Computed gap between filled and empty levels and maximum atomic spin moment of selected point defects in crystals that contain oxygen

The following table gives calculated gap between filled and empty levels and maximum atomic spin moment for 12 point defects in crystals that contain oxygen. The calculations used HSEsol and were carried out with the unnamed plane-wave code. Structural relaxation was carried out separately, with PBEsol, before the properties were computed.

```
crystal,crystal structure,defect,gap between filled and empty levels (eV),max. spin moment of an atom (μB)
YAlGaInO6,R3,"Mg-doped, cell of 40 atoms",0.11,0.11
ThHfSi2O8,I-4m2,"N-doped, cell of 36 atoms",0.00,0.50
LuAlGa2O6,R3,"Zn-doped, cell of 40 atoms",0.00,0.13
K6MnO4,P6_3mc,"Fe-doped, cell of 44 atoms",0.25,3.88
WO3,ReO3 type,"W vacancy, cell of 31 atoms",0.00,0.89
Sc2O3,Ia-3,"Sc interstitial, cell of 41 atoms",0.00,0.19
Ba2CaWO6,I4/m,"F interstitial, cell of 31 atoms",3.12,0.48
SrTiO3,P4/mmm,"25% V, +1.5% biaxial strain in the (001) plane",1.83,0.76
TiNi4SiO8,F-43m,"Bi-doped, cell of 28 atoms",0.35,1.70
GeSn3O8,Cmmm,"Sn vacancy (site 1 of 2), cell of 47 atoms",0.00,0.55
Ba3SiO5,I4/mcm,"Sb-doped, cell of 36 atoms",1.79,0.25
Li4Cd2SiGeO8,Pm,"Li vacancy (site 1 of 2), cell of 31 atoms",0.16,0.38
```

Within the present data, the gap between filled and empty levels gives little indication of the maximum atomic spin moment.